Using VASP at the r2SCAN level, the band gap and surface energy were computed for 9 films with (11-20) faces, and the table below reports them.

```
crystal	crystal structure	film	band gap (eV)	surface energy (J/m²)
Al3Ni2(11-20)	P-3m1	6.0 Å	0.0	1.88
Cd4HgS5(11-20)	R3m	4.1 Å	2.2	0.35
ScInCu2O4(11-20)	P-3m1	6.5 Å	0.9	1.08
AlBN2(11-20)	P3m1	4.3 Å	2.4	1.62
Nb2C(11-20)	CdI2 type	4.7 Å	0.0	3.12
InAs(11-20)	wurtzite	10.7 Å	1.1	0.51
AlGa2AsP2(11-20)	P3m1	5.9 Å	0.7	0.94
MgCdSe2(11-20)	R3m	4.3 Å	2.9	0.38
MgZn4SeS4(11-20)	R3m	3.9 Å	3.2	0.42
```

As a broad tendency, the crystals with a larger band gap are the ones with a lower surface energy, though not in every case. A counterexample appears with AlBN2(11-20) and InAs(11-20): with 2.4 eV against 1.1 eV, AlBN2(11-20) has the larger band gap, and still its surface energy is higher, at 1.62 J/m² compared with 0.51 J/m². Looking at the surface energy column, Nb2C(11-20) stands at the top with 3.12 J/m², whereas Cd4HgS5(11-20), at 0.35 J/m², has the lowest surface energy of the table.